Here 10 rhenium-doped crystals are set side by side by their distance to the site's neighbours, density of states near the Fermi level and change in volume per atom. Every value was computed with r2SCAN+rVV10 using the unnamed plane-wave code.

<table>
<tr><th>crystal</th><th>crystal structure</th><th>defect</th><th>mean distance to neighbours (Å)</th><th>DOS within 0.4 eV of the Fermi level (states/eV per atom)</th><th>change in volume (%)</th></tr>
<tr><td>Ni</td><td>fcc</td><td>Re-doped, cell of 27 atoms</td><td>2.4663</td><td>1.2</td><td>1.501</td></tr>
<tr><td>Mn2Al</td><td>I4/mmm</td><td>Re-doped, cell of 27 atoms</td><td>2.4744</td><td>0.8</td><td>1.738</td></tr>
<tr><td>FeNi3</td><td>Cu3Au type</td><td>Re-doped, cell of 32 atoms</td><td>2.4979</td><td>0.7</td><td>0.930</td></tr>
<tr><td>TaMoS4</td><td>P-6m2</td><td>Re-doped, cell of 24 atoms</td><td>2.3974</td><td>0.4</td><td>-1.282</td></tr>
<tr><td>Mn3Al10</td><td>P6_3/mmc</td><td>Re-doped, cell of 26 atoms</td><td>2.6508</td><td>0.4</td><td>1.697</td></tr>
<tr><td>AuSn</td><td>NiAs type</td><td>Re-doped, cell of 32 atoms</td><td>2.7583</td><td>0.4</td><td>-1.236</td></tr>
<tr><td>In2Te3</td><td>R-3m</td><td>Re-doped, cell of 35 atoms</td><td>2.6993</td><td>0.3</td><td>0.707</td></tr>
<tr><td>MnAl12</td><td>Im-3</td><td>Re-doped, cell of 52 atoms</td><td>2.6890</td><td>0.3</td><td>0.720</td></tr>
<tr><td>CoPtO2</td><td>R-3m</td><td>Re-doped, cell of 28 atoms</td><td>1.9807</td><td>0.2</td><td>0.221</td></tr>
<tr><td>PtSe2</td><td>CdI2 type</td><td>Re-doped, cell of 27 atoms</td><td>2.5400</td><td>0.2</td><td>1.463</td></tr>
</table>

Knowing the distance to the site's neighbours of a crystal here says little about its density of states near the Fermi level, as the two do not follow each other in any clear way.